**Density, formation energy and lattice parameter a across a set of crystals with the cubic perovskite structure that contain iodine**

For this exercise we calculated the density, formation energy and lattice parameter a of 6 crystals with the cubic perovskite structure that contain iodine with r2SCAN, using GPAW 26.7.0, and collected the results in the table. The column with the mean atomic mass comes straight from the formula, not from the calculations.

```
crystal  mean atomic mass (u)  density (g/cm³)  formation energy (eV/atom)  a (Å)
CsSnI3                  126.5            4.314                     −1.1959  6.244
KSnI3                   107.7            3.761                     −1.0788  6.195
CsCdI3                  125.2            4.860                     −1.2813  5.981
KCdI3                   106.4            4.222                     −1.1639  5.938
RbGeI3                  107.8            4.290                     −0.9936  5.930
KGeI3                    98.5            3.962                     −0.9406  5.910
```

Crystals with a higher formation energy mostly have a smaller lattice parameter a, although this is a tendency rather than a strict rule. A counterexample is found in CsSnI3 and CsCdI3: −1.1959 eV/atom against −1.2813 eV/atom in formation energy, so CsSnI3 has the higher formation energy, but 6.244 Å against 5.981 Å in lattice parameter a, so its lattice parameter a is larger.